**Calculated maximum gap near the Fermi level, maximum shift of a host atom and outward shift of the neighbours for point defects in crystals that contain lead**

Below are the maximum gap near the Fermi level, maximum shift of a host atom and outward shift of the neighbours of 10 point defects in crystals that contain lead. They were calculated with VASP, using PBEsol.

```
crystal       crystal structure                                              defect  max. gap near the Fermi level (eV)  max. shift of a host atom (Å)  mean outward shift of neighbours (Å)
CsRbSn2Pb2O7                 P3           O vacancy (2-fold site), cell of 25 atoms                               2.226                          0.509                                  -0.5
CdPb3Te2Se2                R-3m  Se-on-Pb antisite (next to 6 Se), cell of 32 atoms                               0.289                          0.383                                  -0.1
Ge4PbO9                      C2           O vacancy (site 2 of 5), cell of 27 atoms                               2.415                          0.404                                  -0.1
Ge3PbO8                    Immm           O vacancy (site 1 of 3), cell of 23 atoms                               1.020                          0.861                                   0.0
MgPbO2                   P4/nmm                 Mg-on-Pb antisite, cell of 32 atoms                               2.029                          0.095                                   0.0
PbGeO3         cubic perovskite                         O vacancy, cell of 39 atoms                               0.866                          0.245                                   0.0
MgPb3S4                    R-3m          Pb vacancy (site 1 of 2), cell of 31 atoms                               0.364                          0.093                                   0.1
PbTiO3                     P4mm                        Pb vacancy, cell of 29 atoms                               0.959                          0.558                                   0.2
HfTiPb2O6                  Amm2                        Pb vacancy, cell of 29 atoms                               2.648                          0.355                                   0.3
BaTi2PbO6                  I4mm          O vacancy (next to 1 Ti), cell of 29 atoms                               1.521                          0.542                                   0.4
```

In these results, maximum shift of a host atom and maximum gap near the Fermi level did not appear to be related in any clear way. The Pb vacancy in HfTiPb2O6 had the largest maximum gap near the Fermi level in the table (2.648 eV), and the Se-on-Pb antisite in CdPb3Te2Se2 had the smallest maximum gap near the Fermi level (0.289 eV).